### Films with (010) faces that contain silicon: density of states near the Fermi level and work function

We ran r2SCAN+rVV10 calculations in VASP for 12 films with (010) faces that contain silicon. The table shows the resulting density of states near the Fermi level and work function. Before these calculations, all structures had been relaxed with r2SCAN.

```
crystal          crystal structure    film  DOS within 0.2 eV of the Fermi level (states/eV per atom)  work function (eV)
Ti2Ni2SiGe(010)             P2_1/m   7.3 Å                                                      0.902                 4.6
Ti2SiGe(010)                  C2/m   9.1 Å                                                      0.821                 4.2
TaWSi(010)                    Ima2  12.0 Å                                                      0.648                 4.0
TiSi(010)                     Cmmm  12.4 Å                                                      0.637                 3.6
MoSiGe(010)                   Fdd2  11.0 Å                                                      0.564                 4.4
TiPdSi2(010)                P2_1/m   7.0 Å                                                      0.563                 4.6
WMoSi3Ge(010)                 Amm2   4.6 Å                                                      0.547                 4.5
NiPtSi2(010)                Pmc2_1  17.3 Å                                                      0.412                 4.8
TiCoSi4(010)                  Amm2   6.9 Å                                                      0.380                 4.7
PdPtSi2(010)                Pmn2_1  16.6 Å                                                      0.348                 5.0
CoPtSiGe(010)               Pmc2_1  12.1 Å                                                      0.322                 4.7
NiSi(010)                     Pmmn  14.6 Å                                                      0.304                 5.0
```

In this table, the density of states near the Fermi level tends to drop as the work function rises. The tendency does not hold for Ti2Ni2SiGe(010) compared with TiSi(010). Ti2Ni2SiGe(010) has the larger work function, 4.6 eV against 3.6 eV. Its density of states near the Fermi level of 0.902 states/eV per atom is still higher than the 0.637 states/eV per atom of TiSi(010). Of all entries, Ti2Ni2SiGe(010) has the highest density of states near the Fermi level, 0.902 states/eV per atom. NiSi(010) has the lowest one, 0.304 states/eV per atom. Averaged over the 3 crystals that contain platinum, the density of states near the Fermi level is 0.361 states/eV per atom. For the rest it is 0.596 states/eV per atom.